Crystals of space group P3m1: minimum direct gaps

Calculations with PBE0 in Quantum ESPRESSO gave the minimum direct gaps of 7 crystals of space group P3m1. The table shows the results. Before these calculations, the structures were relaxed with a different method, PBEsol. The mean atomic mass comes from the chemical formula, not from the calculations.

| crystal | minimum direct gap (eV) | mean atomic mass (u) |
|---|---|---|
| LaScO3 | 6.2 | 46.4 |
| MgBeHgS3 | 2.9 | 55.0 |
| LaAlO3 | 5.0 | 42.8 |
| MgZnHgS3 | 2.5 | 64.4 |
| SiC5 | 5.1 | 14.7 |
| MgCdHgS3 | 2.3 | 72.2 |
| LaLuO3 | 6.8 | 72.4 |

In this table, the minimum direct gap of LaLuO3 is the largest, at 6.8 eV. That of MgCdHgS3 is the smallest, at 2.3 eV. We find no clear link between the mean atomic mass and the minimum direct gap here. Compare MgCdHgS3 and LaLuO3. Their mean atomic mass is almost equal, at 72.2 u and 72.4 u. Their minimum direct gap differs, at 2.3 eV and 6.8 eV.